# Values of lattice parameter a and Poisson's ratio across crystals of space group P3m1 that contain sulfur

We ran PBEsol calculations in VASP on 12 crystals of space group P3m1 that contain sulfur and collected their lattice parameter a and Poisson's ratio in the table below.

| crystal | a (Å) | Poisson's ratio |
|---|---|---|
| Zn2BeSeS2 | 3.73 | 0.2938 |
| Zn3Te2S | 4.14 | 0.3019 |
| CdZnS2 | 3.94 | 0.3455 |
| Cd3Te2S | 4.44 | 0.3553 |
| Mg4TeSeS2 | 4.20 | 0.3608 |
| AgGaS2 | 3.54 | 0.3645 |
| Hg3Te2S | 4.46 | 0.3645 |
| MgCdS2 | 4.08 | 0.3681 |
| Cd3TeS2 | 4.27 | 0.3682 |
| MgCdHgS3 | 4.10 | 0.3705 |
| Cd4TeS3 | 4.24 | 0.3736 |
| Sc2CS | 3.77 | 0.3913 |

The highest Poisson's ratio belongs to Sc2CS, with 0.3913, and the lowest Poisson's ratio to Zn2BeSeS2, with 0.2938. Plotting the Poisson's ratio against the lattice parameter a for this set gives no clear pattern. Averaged over the 3 crystals that contain zinc, the Poisson's ratio is 0.3137, compared with 0.3685 for the remaining ones. For Zn3Te2S 0.3019, Cd3Te2S 0.3553, Hg3Te2S 0.3645, where one element steps down its group, the Poisson's ratio climbs steadily from one member to the next.